## Crystals of two elements: elastic constant C12, maximum atomic spin moment and elastic constant C11

Below are the calculated elastic constant C12, maximum atomic spin moment and elastic constant C11 of 6 crystals of two elements. The calculations used optB86b-vdW as implemented in VASP 6.6.1.

```
crystal   structure  C12 (GPa)  max. spin moment of an atom (μB)  C11 (GPa)
CoO       rock salt      137.5                              2.28      213.6
MnCo      CsCl type      158.6                              2.75      315.5
FeNi3    Cu3Au type      165.7                              2.83      294.9
Ni3Pt    Cu3Au type      181.3                              0.68      295.7
FePd      CsCl type      195.3                              3.03      124.0
FePt3    Cu3Au type      200.3                              3.20      318.9
```

There is a general tendency for a higher elastic constant C12 to go with a larger maximum atomic spin moment. The tendency does not hold for Ni3Pt and MnCo. Although the elastic constant C12 of Ni3Pt is higher (181.3 GPa compared with 158.6 GPa), its maximum atomic spin moment of 0.68 μB is smaller than the 2.75 μB of MnCo. The maximum atomic spin moment ranges from 0.68 μB for Ni3Pt to 3.20 μB for FePt3. The 3 crystals that contain iron have a mean maximum atomic spin moment of 3.02 μB, compared with 1.90 μB for the others.